11 crystals of space group R3m were calculated with PBE+D3 in Quantum ESPRESSO. The table gives their minimum direct gap and effective electron mass. The calculations used structures previously relaxed with PBEsol.

```
crystal      minimum direct gap (eV)  electron mass (mₑ)
Zn3Cd2Se2S3                    0.850               0.119
AlInP2                         1.605               0.326
Al3In4As4P3                    0.497               0.061
Zn3Be2Se2S3                    2.110               0.220
Al2GaIn2N5                     0.758               0.132
AlInO3                         2.493               0.270
Al2AsP                         2.225               0.321
AlBP2                          1.494               0.330
SiC                            3.272               0.356
NaAgBrCl                       2.359               0.300
Cd5SeS4                        0.747               0.105
```

The effective electron mass is largest for SiC at 0.356 mₑ and smallest for Al3In4As4P3 at 0.061 mₑ. Where the minimum direct gap is larger, the effective electron mass is usually larger too. Counterexample: AlInO3, minimum direct gap 2.493 eV, effective electron mass 0.270 mₑ, against AlBP2, minimum direct gap 1.494 eV, effective electron mass 0.330 mₑ. The minimum direct gap is larger for AlInO3, the effective electron mass smaller. The 3 crystals that contain selenium have a mean effective electron mass of 0.148 mₑ, the others one of 0.262 mₑ.